### Calculated maximum shift of a host atom and outward shift of the neighbours of oxygen vacancies in crystals that contain oxygen

This table covers 10 oxygen vacancies in crystals that contain oxygen. Its columns give the maximum shift of a host atom and outward shift of the neighbours, computed with MACE-MPA-0 using MACE.

| crystal | crystal structure | defect | max. shift of a host atom (Å) | mean outward shift of neighbours (Å) |
|---|---|---|---|---|
| Ti4PbP6O24 | R-3 | O vacancy (site 2 of 4), cell of 34 atoms | 0.2 | -0.22 |
| ZnAl4CdO8 | F-43m | O vacancy (next to 3 Al and 1 Zn), cell of 27 atoms | 0.6 | -0.08 |
| MgZnRh4O8 | F-43m | O vacancy (next to 3 Rh and 1 Zn), cell of 27 atoms | 0.2 | -0.07 |
| RhIr3O8 | P2/m | O vacancy (site 2 of 4), cell of 23 atoms | 0.1 | -0.05 |
| SiSn3O8 | Immm | O vacancy (next to 1 Si and 2 Sn), cell of 35 atoms | 0.2 | -0.02 |
| LaCe2O3 | P-3m1 | O vacancy (next to 6 Ce), cell of 23 atoms | 0.0 | 0.03 |
| YAlIn2O6 | R3 | O vacancy (site 2 of 2), cell of 39 atoms | 0.3 | 0.04 |
| SrCaAl2O6 | P4/mmm | O vacancy (site 1 of 2), cell of 29 atoms | 0.2 | 0.14 |
| W3MoO12 | Pmm2 | O vacancy (site 1 of 5), cell of 31 atoms | 0.2 | 0.25 |
| ScTaO4 | I4_1md | O vacancy (next to 2 Sc and 1 Ta), cell of 35 atoms | 0.3 | 0.27 |

In the table, the O vacancy in ScTaO4 has the largest outward shift of the neighbours. That value is 0.27 Å. At the other end sits the O vacancy in Ti4PbP6O24, with -0.22 Å. Sorting by maximum shift of a host atom does not sort the outward shift of the neighbours. The two look unrelated in this set of crystals.